Below are effective electron mass, band gap, density and volume per atom for 11 crystals of space group Pm that contain sulfur, as obtained from calculations with PBEsol in Quantum ESPRESSO.

| crystal | electron mass (mₑ) | band gap (eV) | density (g/cm³) | volume per atom (Å³) |
|---|---|---|---|---|
| Ba2C2S2IN2Cl | 1.446 | 3.94 | 3.71 | 24.75 |
| BaPbC2S2N2Cl2 | 0.796 | 2.77 | 4.15 | 21.27 |
| Li4Cd2GeSnS8 | 0.262 | 2.08 | 3.38 | 21.53 |
| Mg4TeSe2S | 0.207 | 1.80 | 3.22 | 26.75 |
| Zn3CdSeS3 | 0.137 | 1.50 | 4.73 | 21.24 |
| Zn5HgS6 | 0.142 | 1.26 | 4.95 | 20.10 |
| ZnCd3S4 | 0.129 | 1.17 | 4.73 | 23.27 |
| Ga4TeSeS2 | 0.314 | 1.15 | 4.46 | 25.60 |
| RbAuH2S2 | 0.229 | 1.12 | 4.55 | 21.20 |
| Zn3Cd2HgS6 | 0.117 | 0.97 | 5.14 | 21.91 |
| La8Se3S3N4 | 0.860 | 0.93 | 5.67 | 24.42 |

The data show a tendency for density to decrease as band gap increases: entries with a larger band gap mostly have a lower density. The tendency does not hold for Zn5HgS6 compared with RbAuH2S2. With band gap values of 1.26 eV and 1.12 eV, their densities are 4.95 g/cm³ and 4.55 g/cm³, so the density of Zn5HgS6 is higher. Averaged over the 3 entries that contain nitrogen, the band gap is 2.55 eV, compared with 1.38 eV for the rest.